Data brief: density and volume per atom of crystals of space group Cm

The density and volume per atom of 9 crystals of space group Cm were computed at the PBEsol level with VASP. The table below gives the results. The mean atomic masses were derived from the formulas alone.

| crystal | density (g/cm³) | volume per atom (Å³) | mean atomic mass (u) |
|---|---|---|---|
| GaB5As3N3 | 5.1 | 10.52 | 33 |
| Al3Ga5N8 | 5.1 | 11.03 | 34 |
| B2AsP | 4.2 | 12.55 | 32 |
| ScAlGaIn3N6 | 5.8 | 13.68 | 48 |
| ZnCdO2 | 6.3 | 13.88 | 52 |
| GaSb2N3 | 6.0 | 16.28 | 59 |
| In5As4P | 5.4 | 27.66 | 90 |
| AlGa4In3Sb8 | 5.5 | 30.91 | 102 |
| Mg3ZnTe4 | 4.2 | 32.00 | 81 |

Crystals with a larger volume per atom mostly had a higher mean atomic mass as well. B2AsP (volume per atom 12.55 Å³, mean atomic mass 32 u) and GaB5As3N3 (volume per atom 10.52 Å³, mean atomic mass 33 u) did not fit: the crystal with the larger volume per atom had the lower mean atomic mass.